**Minimum direct gaps of crystals that contain oxygen from calculation**

For 14 crystals that contain oxygen, the minimum direct gaps listed here were calculated with PW91, using FLEUR. Structural relaxation preceded these calculations and was done with PBEsol. As for the mean atomic mass, it follows from the formula and involves no calculation.

```json
[
  {"crystal": "ZrHfO4", "structure": "P-4m2", "mean atomic mass (u)": 55.6, "minimum direct gap (eV)": 4.39},
  {"crystal": "LuScO3", "structure": "P3m1", "mean atomic mass (u)": 53.6, "minimum direct gap (eV)": 3.99},
  {"crystal": "ZrO2", "structure": "P4_2/mnm", "mean atomic mass (u)": 41.1, "minimum direct gap (eV)": 3.66},
  {"crystal": "BaSrZr2O6", "structure": "Fm-3m", "mean atomic mass (u)": 50.3, "minimum direct gap (eV)": 3.32},
  {"crystal": "CaTaSbO6", "structure": "F-43m", "mean atomic mass (u)": 48.8, "minimum direct gap (eV)": 3.25},
  {"crystal": "HfTiO4", "structure": "P2_1/m", "mean atomic mass (u)": 48.4, "minimum direct gap (eV)": 2.85},
  {"crystal": "KNbO3", "structure": "Amm2", "mean atomic mass (u)": 36.0, "minimum direct gap (eV)": 2.82},
  {"crystal": "Sr2ZrTiO6", "structure": "I4/m", "mean atomic mass (u)": 41.0, "minimum direct gap (eV)": 2.76},
  {"crystal": "Ca2HfGeO6", "structure": "P4/mmm", "mean atomic mass (u)": 42.7, "minimum direct gap (eV)": 2.70},
  {"crystal": "AlBiO3", "structure": "cubic perovskite", "mean atomic mass (u)": 56.8, "minimum direct gap (eV)": 2.01},
  {"crystal": "SrTiO3", "structure": "I4/mcm", "mean atomic mass (u)": 36.7, "minimum direct gap (eV)": 2.00},
  {"crystal": "CaTi2PbO6", "structure": "I-42m", "mean atomic mass (u)": 43.9, "minimum direct gap (eV)": 1.89},
  {"crystal": "Ba2HfPbO6", "structure": "P4/mmm", "mean atomic mass (u)": 75.6, "minimum direct gap (eV)": 1.70},
  {"crystal": "Lu2Pb2O7", "structure": "Fd-3m", "mean atomic mass (u)": 79.7, "minimum direct gap (eV)": 1.04}
]
```

The minimum direct gap ranges from 1.04 eV for Lu2Pb2O7 to 4.39 eV for ZrHfO4. In this table the minimum direct gap and the mean atomic mass show no clear relation. For AlBiO3 and SrTiO3, the minimum direct gap is close (2.01 eV and 2.00 eV), whereas the mean atomic mass is not (56.8 u and 36.7 u).